The values below were calculated, not measured. They cover mean nearest-neighbour distance and band gap for 6 crystals of space group P321 and were obtained with PBE in Quantum ESPRESSO 7.5.

```json
[
  {"crystal": "ZrSiO4", "mean nearest-neighbour distance (Å)": 1.765, "band gap (eV)": 4.654},
  {"crystal": "TiSiO4", "mean nearest-neighbour distance (Å)": 1.704, "band gap (eV)": 3.567},
  {"crystal": "AlCl3", "mean nearest-neighbour distance (Å)": 2.359, "band gap (eV)": 2.478},
  {"crystal": "Ta3NbV2N6", "mean nearest-neighbour distance (Å)": 2.062, "band gap (eV)": 0.000},
  {"crystal": "Zn3Cu5Au4", "mean nearest-neighbour distance (Å)": 2.676, "band gap (eV)": 0.000},
  {"crystal": "Zn3Cu7Au2", "mean nearest-neighbour distance (Å)": 2.621, "band gap (eV)": 0.000}
]
```

The largest mean nearest-neighbour distance was found for Zn3Cu5Au4, at 2.676 Å. The smallest mean nearest-neighbour distance was that of TiSiO4, at 1.704 Å. On the whole, a larger band gap went with a smaller mean nearest-neighbour distance in this table. Against this tendency, ZrSiO4 had a larger band gap than TiSiO4 (4.654 eV and 3.567 eV) but a larger mean nearest-neighbour distance (1.765 Å and 1.704 Å).

Measured band gaps are usually larger than those calculated with PBE.